**Results for point defects in crystals that contain fluorine: maximum atomic spin moment and maximum gap near the Fermi level**

I have now computed maximum atomic spin moment and maximum gap near the Fermi level for 11 point defects in crystals that contain fluorine with LDA, running VASP, and the results are collected in the following table.

<table>
<tr><th>crystal</th><th>crystal structure</th><th>defect</th><th>max. spin moment of an atom (μB)</th><th>max. gap near the Fermi level (eV)</th></tr>
<tr><td>Li3FeF6</td><td>P-31m</td><td>Ni-doped, cell of 30 atoms</td><td>4.01</td><td>1.1</td></tr>
<tr><td>Na2FeCoF6</td><td>C2/m</td><td>F vacancy (next to 2 Co), cell of 29 atoms</td><td>3.73</td><td>0.3</td></tr>
<tr><td>NiPtF6</td><td>R-3</td><td>Pt vacancy, cell of 31 atoms</td><td>1.55</td><td>0.2</td></tr>
<tr><td>CaClF</td><td>P4/nmm</td><td>12.5% O, +0.75% biaxial strain in the (001) plane</td><td>0.47</td><td>4.8</td></tr>
<tr><td>BaCaCl2F2</td><td>P4mm</td><td>12.5% S</td><td>0.42</td><td>3.7</td></tr>
<tr><td>Cs2HgF4</td><td>I4/mmm</td><td>O-doped, −1.5% biaxial strain in the (001) plane, cell of 35 atoms</td><td>0.29</td><td>1.7</td></tr>
<tr><td>AgAuF4</td><td>I4/mcm</td><td>12.5% O</td><td>0.28</td><td>0.3</td></tr>
<tr><td>MgZnF4</td><td>Cmmm</td><td>Mg vacancy, cell of 23 atoms</td><td>0.19</td><td>5.3</td></tr>
<tr><td>Sr2CaF6</td><td>P-3m1</td><td>Ca vacancy, cell of 35 atoms</td><td>0.17</td><td>6.9</td></tr>
<tr><td>H4NF</td><td>P6_3mc</td><td>Si-doped, cell of 36 atoms</td><td>0.17</td><td>4.6</td></tr>
<tr><td>SrF2</td><td>fluorite</td><td>F vacancy, cell of 23 atoms</td><td>0.04</td><td>5.6</td></tr>
</table>

Broadly, a crystal with a larger maximum atomic spin moment has a smaller maximum gap near the Fermi level in these results. The trend fails for CaClF with 12.5% O and AgAuF4 with 12.5% O. CaClF with 12.5% O leads in maximum atomic spin moment, 0.47 μB to 0.28 μB, and yet its maximum gap near the Fermi level of 4.8 eV is larger than the 0.3 eV of AgAuF4 with 12.5% O. I also found Ni-doped Li3FeF6 and the Pt vacancy in NiPtF6 to go against the trend. The maximum atomic spin moment of Ni-doped Li3FeF6 is larger, at 4.01 μB compared with 1.55 μB for the Pt vacancy in NiPtF6, but its maximum gap near the Fermi level is larger, at 1.1 eV against 0.2 eV.